**Density and mean nearest-neighbour distance across crystals of three elements**

The table lists the density and mean nearest-neighbour distance of 11 crystals of three elements, calculated with RPBE in GPAW. The mean atomic mass requires no calculation beyond the formula and is given for reference.

<table>
<tr><th>crystal</th><th>structure</th><th>density (g/cm³)</th><th>mean nearest-neighbour distance (Å)</th><th>mean atomic mass (u)</th></tr>
<tr><td>BaMo2As2</td><td>I4/mmm</td><td>6.90</td><td>2.77</td><td>96</td></tr>
<tr><td>MgZnTe2</td><td>P-4m2</td><td>4.34</td><td>2.75</td><td>86</td></tr>
<tr><td>Ge2TeS</td><td>P4/mmm</td><td>5.15</td><td>2.91</td><td>76</td></tr>
<tr><td>HfCrN2</td><td>P4/mmm</td><td>9.80</td><td>2.21</td><td>65</td></tr>
<tr><td>LaFe2Si2</td><td>I4/mmm</td><td>6.08</td><td>2.49</td><td>61</td></tr>
<tr><td>Zn2SeS</td><td>P-4m2</td><td>4.44</td><td>2.43</td><td>60</td></tr>
<tr><td>Ni2SeS</td><td>P-6m2</td><td>6.38</td><td>2.45</td><td>57</td></tr>
<tr><td>GaInN2</td><td>P3m1</td><td>6.15</td><td>2.05</td><td>53</td></tr>
<tr><td>BeCo2Ge</td><td>Heusler</td><td>7.78</td><td>2.40</td><td>50</td></tr>
<tr><td>SiGe3O8</td><td>Immm</td><td>5.41</td><td>1.86</td><td>31</td></tr>
<tr><td>ZnCuH3</td><td>cubic perovskite</td><td>4.80</td><td>1.94</td><td>26</td></tr>
</table>

A larger mean nearest-neighbour distance is, for the most part, accompanied by a higher mean atomic mass. The tendency does not hold for Ni2SeS compared with HfCrN2. Although the mean nearest-neighbour distance of Ni2SeS is larger, 2.45 Å as opposed to 2.21 Å, its mean atomic mass of 57 u is lower than the 65 u of HfCrN2. The mean nearest-neighbour distance ranges from 1.86 Å for SiGe3O8 to 2.91 Å for Ge2TeS.